This entry collects 9 films that contain boron. For each one I list the minimum direct gap, mean nearest-neighbour distance, electron affinity and surface energy, calculated in the unnamed code at the PBEsol level.

| crystal | crystal structure | film | minimum direct gap (eV) | mean nearest-neighbour distance (Å) | electron affinity (eV) | surface energy (J/m²) |
|---|---|---|---|---|---|---|
| Ga2InB2Sb5(11-20) | R3m | 4.1 Å | 1.144 | 2.38 | 4.006 | 0.37 |
| AlGa2BAs4(11-20) | P3m1 | 9.6 Å | 0.961 | 2.28 | 4.182 | 0.45 |
| In2BAs3(100) | Imm2 | 7.8 Å | 0.487 | 2.25 | 4.312 | 0.43 |
| GaAg2BS4(100) | I-4 | 5.5 Å | 1.358 | 2.09 | 4.108 | 0.52 |
| InBP2(11-20) | R3m | 9.1 Å | 0.512 | 2.08 | 4.535 | 0.18 |
| CuBSe2(110) | I-42d | 3.7 Å | 1.969 | 2.05 | 3.794 | 0.29 |
| AlBP2(010) | Cm | 6.6 Å | 0.859 | 2.00 | 4.403 | 1.03 |
| InBSbN(11-20) | R3m | 3.6 Å | 1.346 | 1.78 | 3.481 | 0.49 |
| Sr2MgB2O6(100) | C2/m | 11.8 Å | 3.459 | 1.66 | 1.030 | 0.99 |

The minimum direct gap of Sr2MgB2O6(100), 3.459 eV, is the largest minimum direct gap here, while that of In2BAs3(100), 0.487 eV, is the smallest minimum direct gap. Crystals with a larger electron affinity mostly have a smaller minimum direct gap, though not in every case.

Compare GaAg2BS4(100) and Ga2InB2Sb5(11-20). The electron affinity of GaAg2BS4(100) is larger (4.108 eV against 4.006 eV), and still its minimum direct gap is larger (1.358 eV against 1.144 eV). Averaged over the 4 crystals that contain indium, the minimum direct gap is 0.872 eV. For the rest it is 1.721 eV.